### The volume per atom, formation energy and density of crystals that contain titanium

Calculations with SevenNet-l3i5 in SevenNet supplied the volume per atom, formation energy and density for the 17 crystals that contain titanium listed here. The column for mean atomic mass stands apart from the others, since it is obtained from the formula alone.

```
crystal                mean atomic mass (u)  volume per atom (Å³)  formation energy (eV/atom)  density (g/cm³)
TiAl (CsCl type)                      37.42                16.155                      -0.328              3.8
ZrTiSi4 (F222)                        41.91                15.339                      -0.555              4.5
TiWSi2Ge2 (C2)                        72.19                14.989                      -0.334              8.0
ZrTi3Si8 (C222)                       38.29                14.762                      -0.562              4.3
Zr2TiPb3O9 (Amm2)                     66.39                14.461                      -2.377              7.6
TiSiN2O (P2_1)                        23.99                14.409                      -1.751              2.8
TiV3Pd4Si4 (Pm)                       61.56                14.341                      -0.591              7.1
Sr2TiSi2O8 (P4bm)                     31.33                14.167                      -2.999              3.7
Ti3Bi4O12 (C2/m)                      61.66                13.391                      -2.082              7.6
BaTi2PbO6 (Imm2)                      53.63                13.325                      -2.700              6.7
SrSc2TiO6 (R32)                       32.14                12.921                      -3.084              4.1
ZrTiC2 (P4/mmm)                       40.78                11.793                      -0.783              5.7
Hf4Ti2C3N3 (Pm)                       73.98                11.488                      -1.405             10.7
HfTiGe2O8 (I-4m2)                     41.63                11.319                      -2.379              6.1
YScTi2O6 (P3m1)                       32.56                11.232                      -3.030              4.8
Li4Ti2SiGeO10 (P-4m2)                 21.34                10.835                      -2.524              3.3
TiSi3O8 (P2/m)                        21.68                 8.688                      -2.677              4.1
```

Of all the entries, TiAl shows the largest volume per atom and TiSi3O8 the smallest: 16.155 Å³ against 8.688 Å³. Broadly speaking, volume per atom and formation energy increase together in this table.

The tendency does not hold everywhere. For Sr2TiSi2O8, the volume per atom is 14.167 Å³, above the 11.488 Å³ of Hf4Ti2C3N3, but the formation energy of Sr2TiSi2O8, -2.999 eV/atom, is lower than that of Hf4Ti2C3N3, -1.405 eV/atom. A close match in volume per atom does not guarantee a close match in formation energy. TiSiN2O and TiV3Pd4Si4 lie at 14.409 Å³ and 14.341 Å³ in the one, yet at -1.751 eV/atom and -0.591 eV/atom in the other.

A calculation of this type cannot establish that a crystal can be made, and some of those considered here are so far known only from theory.